## Table of distance to the site's neighbours and change in volume per atom for point defects in crystals that contain germanium

This table gives calculated distance to the site's neighbours and change in volume per atom for 10 point defects in crystals that contain germanium. The method is PBEsol, and the program is GPAW 26.7.0.

\begin{tabular}{lrrrr}
\hline
crystal & crystal structure & defect & mean distance to neighbours (Å) & change in volume (\%) \\
\hline
Li2AlGa2Ge & Cm & Cd-doped, cell of 24 atoms & 2.7479 & 1.545 \\
Si3Ge2 & Imm2 & Sb-doped, cell of 30 atoms & 2.5947 & 1.199 \\
SiGe5C6 & P31m & 20\% Al & 2.0131 & 0.611 \\
Si3Ge & Cmcm & Al-doped, +2.4\% biaxial strain in the (010) plane, cell of 32 atoms & 2.4459 & 0.139 \\
Ge3Sn & P6\_3mc & 16.7\% Ga & 2.5398 & 0.052 \\
Ge7C & Cm & 3.57\% Al & 2.4902 & 0.035 \\
Si3Ge3Sn2 & Cm & 12.5\% As & 2.5634 & -0.686 \\
SrPtGe3 & I4mm & 20\% Ca & 3.3821 & -0.697 \\
SiGe2Sn & P-4m2 & Ga-doped, cell of 32 atoms & 2.4512 & -1.402 \\
Ge & diamond & B-doped, cell of 32 atoms & 2.1291 & -3.276 \\
\hline
\end{tabular}

The largest distance to the site's neighbours belongs to SrPtGe3 with 20% Ca (3.3821 Å), the smallest distance to the site's neighbours to SiGe5C6 with 20% Al (2.0131 Å). For these crystals, the change in volume per atom and the distance to the site's neighbours appear unrelated. Si3Ge3Sn2 with 12.5% As and SrPtGe3 with 20% Ca have nearly the same change in volume per atom, −0.686 % and −0.697 %, but clearly different distances to the site's neighbours: 2.5634 Å and 3.3821 Å.